Listed here are 9 single layers with their ionisation energy, band gap and electron affinity. I obtained every value from r2SCAN calculations run in VASP 6.6.1. Structural relaxation was done separately, with PBE+D3(BJ), before these runs.

| crystal | ionisation energy (eV) | band gap (eV) | electron affinity (eV) |
|---|---|---|---|
| VClO | 5.59 | 0.17 | 5.427 |
| Hf2TiSe6 | 5.56 | 0.22 | 5.340 |
| HfSe2 | 5.81 | 0.85 | 4.961 |
| Bi2TeSe2 | 6.18 | 1.53 | 4.651 |
| Pt5Se8S2 | 5.96 | 1.54 | 4.425 |
| SbBr3 | 6.90 | 2.77 | 4.133 |
| PtTe2 | 4.90 | 0.81 | 4.093 |
| SnO | 5.71 | 3.38 | 2.332 |
| Mg2H2O3 | 4.03 | 3.42 | 0.606 |

I find the largest value of electron affinity for VClO, 5.427 eV, and the smallest for Mg2H2O3, 0.606 eV. As a rule, a larger band gap goes with a smaller electron affinity here, with some exceptions. The tendency does not hold for Bi2TeSe2 and PtTe2. Although Bi2TeSe2 has the larger band gap, 1.53 eV compared with 0.81 eV, its electron affinity of 4.651 eV is larger than the 4.093 eV of PtTe2. Among the 3 entries that contain oxygen, the electron affinity averages 2.788 eV. The remaining crystals average 4.601 eV.